### A table of mean nearest-neighbour distance, minimum direct gap and electron affinity for films that contain magnesium

The following table gives calculated values for the mean nearest-neighbour distance, minimum direct gap and electron affinity of 6 films that contain magnesium. The calculations were carried out in SIESTA 5.4.2 with PBE+D3.

```
crystal	crystal structure	film	mean nearest-neighbour distance (Å)	minimum direct gap (eV)	electron affinity (eV)
MgZnTe2(11-20)	P3m1	6.6 Å	2.685	2.571	2.912
Mg2Zn3Te5(010)	R3m	4.4 Å	2.673	2.833	2.813
MgZnSe2(11-20)	R3m	8.3 Å	2.479	2.452	3.496
MgZn3CdSe5(11-20)	R3m	8.2 Å	2.479	2.136	3.716
MgPbO2(100)	P4/nmm	9.6 Å	2.128	1.369	3.421
MgO(001)	rock salt	12.6 Å	2.114	3.962	1.137
```

The table suggests an inverse connection between electron affinity and minimum direct gap. Crystals with a larger electron affinity usually show a smaller minimum direct gap. The tendency does not hold for every pair. Compare MgZnSe2(11-20) and MgPbO2(100): MgZnSe2(11-20) has the larger electron affinity (3.496 eV against 3.421 eV), while its minimum direct gap is larger (2.452 eV against 1.369 eV). Of the crystals in the table, MgO(001) has the largest minimum direct gap, 3.962 eV, and MgPbO2(100) has the smallest, 1.369 eV.